Table of volume per atom and transverse speed of sound for crystals that contain rhodium

For 10 crystals that contain rhodium, I calculated the volume per atom and transverse speed of sound with SevenNet-0 in SevenNet 0.13.0, and the results are in the table below.

| crystal | volume per atom (Å³) | transverse speed of sound (km/s) |
|---|---|---|
| NiCuRh (I4mm) | 12.43 | 2.610 |
| Fe2Ni5Rh (Pmmm) | 11.51 | 2.489 |
| Al3CoRh2 (P-3m1) | 13.02 | 2.317 |
| AlCoRh (Pmmm) | 16.13 | 2.307 |
| Co7Rh3Ru2 (P321) | 12.30 | 2.189 |
| NbCo3Rh3W (P-4m2) | 13.48 | 2.060 |
| Co2RhMo (P3m1) | 13.06 | 1.955 |
| Rh2SiGe (P2_1/c) | 14.77 | 1.945 |
| RhIr2Mo (P3m1) | 14.79 | 1.865 |
| InCuAgRh (Pmmm) | 16.22 | 1.732 |

The highest transverse speed of sound belongs to NiCuRh (2.610 km/s), while InCuAgRh has the lowest (1.732 km/s). Where the volume per atom is larger, the transverse speed of sound tends to be lower. Against this, AlCoRh has a larger volume per atom than Co2RhMo (16.13 Å³ against 13.06 Å³), while its transverse speed of sound is higher: 2.307 km/s against 1.955 km/s. Likewise, Al3CoRh2 has a larger volume per atom than Co7Rh3Ru2, 13.02 Å³ against 12.30 Å³, but a higher transverse speed of sound, 2.317 km/s against 2.189 km/s.